### Computed density of states near the Fermi level, defect formation energy and maximum shift of a host atom for point defects in crystals that contain yttrium

For 15 point defects in crystals that contain yttrium, the density of states near the Fermi level, defect formation energy and maximum shift of a host atom were calculated with r2SCAN in VASP 6.6.1. The results are given in the following table.

```
crystal  crystal structure                                               defect  DOS within 0.4 eV of the Fermi level (states/eV per atom)  defect formation energy (eV)  max. shift of a host atom (Å)
Y3InP4               Pm-3m                   Y-on-In antisite, cell of 32 atoms                                                       0.10                         -3.86                          0.010
YB2                 P6/mmm                     H interstitial, cell of 25 atoms                                                       0.26                          0.06                          0.064
YIn3N4               Pm-3m                          Y vacancy, cell of 31 atoms                                                       0.56                         10.31                          0.067
SrYPb6               Fm-3m                   Sr-on-Y antisite, cell of 32 atoms                                                       0.41                         -0.38                          0.078
Y2Pd2Pb             P4/mbm                  Pd-on-Pb antisite, cell of 30 atoms                                                       0.50                          0.38                          0.092
YMg2              P6_3/mmc                          Y vacancy, cell of 35 atoms                                                       0.94                          1.96                          0.102
YRu2Si2             I4/mmm                         Ru vacancy, cell of 24 atoms                                                       0.50                          2.63                          0.106
YAg              CsCl type                          Y vacancy, cell of 31 atoms                                                       0.70                          1.46                          0.169
YSc5N6               P-3m1                    Li interstitial, cell of 37 atoms                                                       0.07                          2.32                          0.214
YIr2           cubic Laves                   Ir-on-Y antisite, cell of 24 atoms                                                       0.81                          1.15                          0.241
YB4                 P4/mbm            B vacancy (site 1 of 3), cell of 39 atoms                                                       0.16                          2.07                          0.262
YInPt                P-62m  Pt vacancy (next to 6 In and 3 Y), cell of 26 atoms                                                       0.54                          1.98                          0.315
Y2PCl3              P4/mmm                    Cl interstitial, cell of 25 atoms                                                       0.11                         -0.15                          0.400
YHg              CsCl type                     O interstitial, cell of 33 atoms                                                       0.69                         -3.96                          0.635
Y5Ge3             P6_3/mcm                     Y interstitial, cell of 33 atoms                                                       0.68                          5.17                          0.981
```

The highest density of states near the Fermi level in the table belongs to the Y vacancy in YMg2 (0.94 states/eV per atom). The lowest belongs to the Li interstitial in YSc5N6 (0.07 states/eV per atom). The maximum shift of a host atom and the density of states near the Fermi level of these crystals do not appear to be related in any clear way. Only neutral defects are considered here. Atoms added or removed are exchanged with the pure elements.